## Calculated elastic constant C12, formation energy and minimum optical phonon frequency of crystals of three elements

For this screening we calculated the elastic constant C12, formation energy and minimum optical phonon frequency of 7 crystals of three elements using PBE+D3(BJ) as implemented in the unnamed code, and the results are collected in the table.

```
crystal           C12 (GPa)  formation energy (eV/atom)  min. optical phonon at Γ (cm⁻¹)
CuSnO2 (P4mm)         87.87                       -0.79                              147
Hf2CS2 (I4/mmm)       92.23                       -0.90                               50
Au2BrF (I4_1md)       12.74                       -0.33                               45
MoTeSe (P-6m2)        35.06                       -0.45                               31
ReW3Se8 (P-6m2)       19.76                       -0.44                               19
Re2TeSe3 (P-3m1)      -0.83                       -0.01                               18
Hg2AsBr (R3m)         45.41                       -0.14                               14
```

Crystals with a higher elastic constant C12 mostly have a lower formation energy, though the trend is not strict. Not every crystal fits, though. Hg2AsBr has an elastic constant C12 of 45.41 GPa against 19.76 GPa for ReW3Se8, but its formation energy, at -0.14 eV/atom, is higher than the -0.44 eV/atom of ReW3Se8. The 3 crystals that contain selenium have a mean elastic constant C12 of 18.00 GPa, compared with 59.56 GPa for the rest.